Results for crystals of space group Pmn2_1: volume per atom and density

This table gives the volume per atom and density for 6 crystals of space group Pmn2_1. The values come from calculations with PET-MAD-S 1.6, done in UPET. Unlike the other columns, the mean atomic mass comes from the formula alone.

```
crystal  mean atomic mass (u)  volume per atom (Å³)  density (g/cm³)
BeSiN2                     16                   8.5            3.194
SnSiO4                     35                   9.9            5.904
CoNiSi2                    43                  11.7            6.188
ScTaB2                     62                  12.0            8.582
Si2GeC                     35                  14.7            3.965
ZnHgS2                     83                  22.6            6.065
```

The density is highest for ScTaB2, with 8.582 g/cm³. It is lowest for BeSiN2, with 3.194 g/cm³. The table shows a link between the two properties. A higher density mostly comes with a higher mean atomic mass. Compare CoNiSi2 with ZnHgS2. The density is higher for CoNiSi2 (6.188 g/cm³) than for ZnHgS2 (6.065 g/cm³). Still, the mean atomic mass of CoNiSi2 is lower, at 43 u against 83 u.